### Computed degree of spin polarisation near the Fermi level, maximum atomic spin moment and Fermi velocity in crystals of space group Cmmm

For this exercise I calculated the degree of spin polarisation near the Fermi level, maximum atomic spin moment and Fermi velocity of 7 crystals of space group Cmmm with PBEsol, running SIESTA 5.4.2, and collected the results in the table below. For the structures themselves I relied on a prior relaxation with PBE. Only the mean atomic mass is not a calculated result here. The formula determines it.

```
crystal  degree of spin polarisation (%)  max. spin moment of an atom (μB)  mean Fermi velocity (×10⁵ m/s)  mean atomic mass (u)
MnMo                                  39                               1.6                           4.217                    75
CoNiCu2                               68                               1.6                           2.315                    61
CoNiPt2                               65                               1.9                           2.930                   127
CoNiPd2                               78                               2.0                           2.404                    83
Fe2CoNi                               60                               2.6                           2.999                    57
FeRu                                   7                               2.7                           3.576                    78
Fe2NiPt                               50                               2.8                           4.294                    91
```

Of all entries, Fe2NiPt has the highest Fermi velocity, at 4.294 ×10⁵ m/s, and CoNiCu2 the lowest, at 2.315 ×10⁵ m/s. On the whole, Fermi velocity falls as degree of spin polarisation near the Fermi level rises in this table, though not in every case. Among the exceptions I count Fe2NiPt and FeRu. Here the crystal with the higher degree of spin polarisation near the Fermi level, Fe2NiPt (50 % against 7 %), has the higher Fermi velocity (4.294 ×10⁵ m/s against 3.576 ×10⁵ m/s). Among the 4 crystals that contain cobalt, the Fermi velocity averages 2.662 ×10⁵ m/s. The remaining crystals average 4.029 ×10⁵ m/s.